For 7 crystals that contain chromium, the maximum atomic spin moment, volume per atom and degree of spin polarisation near the Fermi level below were calculated with WC in SIESTA.

\begin{tabular}{lrrrr}
\hline
crystal & structure & max. spin moment of an atom (μB) & volume per atom (Å³) & degree of spin polarisation (\%) \\
\hline
BaCrTeS & Pmm2 & 3.67 & 27.82 & 100.00 \\
Li2CrSe2 & P-4m2 & 3.69 & 20.98 & 100.00 \\
Li2CrCoP2 & P-4m2 & 1.61 & 13.63 & 19.72 \\
Cr4Sn2CN & P-3m1 & 1.11 & 12.70 & 10.65 \\
TiCrPb2O6 & P4/mmm & 1.86 & 11.73 & 99.98 \\
ZrCrN2 & P-3m1 & 2.26 & 10.52 & 46.58 \\
CrO2 & P4\_2/mnm & 2.05 & 9.32 & 100.00 \\
\hline
\end{tabular}

Crystals with a larger maximum atomic spin moment mostly have a higher degree of spin polarisation near the Fermi level. ZrCrN2 and TiCrPb2O6 go against it. Although the maximum atomic spin moment of ZrCrN2 (2.26 μB) is larger than that of TiCrPb2O6 (1.86 μB), its degree of spin polarisation near the Fermi level (46.58 %) is lower than the 99.98 % of TiCrPb2O6. Li2CrSe2 has the largest maximum atomic spin moment in the table, 3.69 μB. Cr4Sn2CN has the smallest maximum atomic spin moment, 1.11 μB.